Here we compare 14 films that contain indium by their band gap and surface energy. Every value comes from a PBE calculation in the unnamed plane-wave code.

```
crystal           crystal structure    film  band gap (eV)  surface energy (J/m²)
AlGaIn2N4(11-20)               P3m1   8.4 Å           0.79                    1.2
GaInBAs3(11-20)                P3m1   7.9 Å           0.67                    0.2
Mg3ZnIn2(010)                 P-62m   9.9 Å           0.00                    0.5
AlGa4InN6(010)                   Cm   9.8 Å           1.62                    1.5
Ca2InN(001)                    Cmcm  10.0 Å           0.00                    0.6
GaInSb2(11-20)                  R3m  11.4 Å           0.46                    0.4
Sc2InN3(010)                   Immm   6.9 Å           1.16                    1.0
GaInN2(11-20)                   R3m   6.8 Å           0.81                    1.2
In2CO(11-20)                   P3m1   5.6 Å           0.00                    0.9
AlInBiAs(11-20)                 R3m  11.2 Å           0.38                    0.4
CuInS2(11-20)              P6_3/mmc   7.9 Å           1.56                    0.2
TiNbInC(11-20)                P-6m2   7.9 Å           0.00                    2.1
InPd2Sb(100)                   Pmma  10.5 Å           0.00                    0.5
InCuO2(11-20)                   R3m   3.5 Å           0.83                    0.5
```

Knowing the surface energy of a crystal here tells us little about its band gap.